## Tabulated mean nearest-neighbour distance and minimum direct gap for crystals of two elements

For 14 crystals of two elements, the mean nearest-neighbour distance and minimum direct gap were computed with VASP using AM05. The values are collected in the table below.

```
crystal               mean nearest-neighbour distance (Å)  minimum direct gap (eV)
IrSb3 (Im-3)                                        2.617                     0.18
SiGe3 (P3m1)                                        2.428                     0.23
SiGe (R-3m)                                         2.399                     0.46
SiGe (Pmc2_1)                                       2.384                     0.60
InBr (Cmcm)                                         2.997                     1.18
ZnSe (wurtzite)                                     2.449                     1.34
GeO2 (rutile)                                       1.898                     1.35
SnO2 (P6_3/mmc)                                     1.915                     1.63
GaP (zinc blende)                                   2.356                     1.88
Na2Se (antifluorite)                                2.952                     2.10
SiC4 (R-3m)                                         1.604                     2.70
GeO2 (P4_12_12)                                     1.748                     3.53
SiC (wurtzite)                                      1.883                     3.87
SiO2 (I4_1/amd)                                     1.764                     6.83
```

Of the crystals listed, InBr has the largest mean nearest-neighbour distance, at 2.997 Å, and SiC4 the smallest, at 1.604 Å. Crystals with a larger mean nearest-neighbour distance tend to have a smaller minimum direct gap. A comparison of Na2Se with SiGe (Pmc2_1) runs the other way. With 2.952 Å against 2.384 Å, the mean nearest-neighbour distance of Na2Se is larger, while its minimum direct gap, 2.10 eV against 0.60 eV, is larger. Despite an almost equal mean nearest-neighbour distance, 1.748 Å for GeO2 (P4_12_12) and 1.764 Å for SiO2, the two crystals show a distinctly different minimum direct gap: 3.53 eV and 6.83 eV, respectively.